Listed below are 7 crystals that contain tellurium with their densities of states near the Fermi level, as calculated with LDA in PySCF. Structural relaxation had been carried out earlier with a different method, r2SCAN+D3(BJ). The mean atomic mass was not a calculated result. It followed directly from the chemical formula.

| crystal | structure | mean atomic mass (u) | DOS within 0.2 eV of the Fermi level (states/eV per atom) |
|---|---|---|---|
| HfWTeS3 | P3m1 | 97.7 | 0.44 |
| Hf2SnTe2Se4 | P3m1 | 116.3 | 0.14 |
| HfSnTe2Se2 | Pm | 118.4 | 0.24 |
| Hf2TiTe2Se4 | P3m1 | 108.4 | 0.33 |
| ZrHf2Te2Se4 | P3m1 | 113.3 | 0.20 |
| Sn2TeSe2S | Pm | 92.5 | 0.12 |
| HfTe2 | R-3m | 144.6 | 0.21 |

The highest density of states near the Fermi level was calculated for HfWTeS3, at 0.44 states/eV per atom, and the lowest density of states near the Fermi level for Sn2TeSe2S, at 0.12 states/eV per atom. No clear relation between the mean atomic mass and the density of states near the Fermi level appeared in this table. Taken separately, the 3 crystals that contain tin averaged 0.17 states/eV per atom in density of states near the Fermi level, while the others averaged 0.29 states/eV per atom. Whether every one of these crystals can be made was not shown by these calculations. Some of them exist only on paper.